### A survey of maximum atomic spin moments in crystals that contain nickel

Listed below are 8 crystals that contain nickel together with their maximum atomic spin moments, as calculated with AM05 in SIESTA 5.4.2. The geometries used here come from an earlier relaxation with r2SCAN. The mean atomic mass is not a result of the calculations. It follows directly from the chemical formula.

| crystal | structure | max. spin moment of an atom (μB) | mean atomic mass (u) |
|---|---|---|---|
| Ti2MnNiO6 | R3 | 4.254 | 30.54 |
| Sr2NiWO6 | Fm-3m | 1.579 | 51.38 |
| MnNi | P4/mmm | 2.981 | 56.82 |
| Co4Ni5Cu3 | Pmm2 | 1.673 | 59.99 |
| InNi3Cu3Sn | Pmm2 | 0.000 | 75.03 |
| InNi3Pd3Sn | Pmm2 | 0.696 | 91.11 |
| Ni3Pt | Cu3Au type | 0.652 | 92.79 |
| CoNi2Pt3Si3 | I-4m2 | 0.221 | 93.98 |

Of the crystals in the table, Ti2MnNiO6 has the largest maximum atomic spin moment, at 4.254 μB, and InNi3Cu3Sn the smallest, at 0.000 μB. The maximum atomic spin moment and the mean atomic mass broadly run against each other: where the maximum atomic spin moment is larger, the mean atomic mass is usually lower. A counterexample is provided by Ni3Pt and InNi3Cu3Sn. With a maximum atomic spin moment of 0.652 μB, Ni3Pt lies above InNi3Cu3Sn at 0.000 μB, but its mean atomic mass, at 92.79 u, is higher than the 75.03 u found for InNi3Cu3Sn.